### Crystals of space group P-6m2 that contain antimony: density, bulk modulus and shear modulus

The table lists the density, bulk modulus and shear modulus of 8 crystals of space group P-6m2 that contain antimony, calculated with MACE-MPA-0 in MACE.

| crystal | density (g/cm³) | bulk modulus (GPa) | shear modulus (GPa) |
|---|---|---|---|
| TaWSb2 | 12.4 | 161 | 54 |
| In3Pd8Sb | 10.5 | 121 | 22 |
| Ni2SbAs | 8.1 | 118 | 49 |
| Ni4Bi3Sb | 10.5 | 92 | 46 |
| Fe2SbSe | 7.9 | 76 | 39 |
| Fe4Sb2TeSe | 8.2 | 73 | 40 |
| Na2LiSbO4 | 3.7 | 61 | 15 |
| ScAl2Sb3 | 5.3 | 53 | 21 |

Across the table, the bulk modulus tends to be higher in crystals whose density is higher. Ni4Bi3Sb departs from this pattern relative to Ni2SbAs. Its density is higher, 10.5 g/cm³ against 8.1 g/cm³, while its bulk modulus is lower, 92 GPa against 118 GPa. TaWSb2 has the highest density, 12.4 g/cm³, while Na2LiSbO4 has the lowest, 3.7 g/cm³. The density hardly differs between Ni2SbAs (8.1 g/cm³) and Fe4Sb2TeSe (8.2 g/cm³), while the bulk modulus does: 118 GPa against 73 GPa.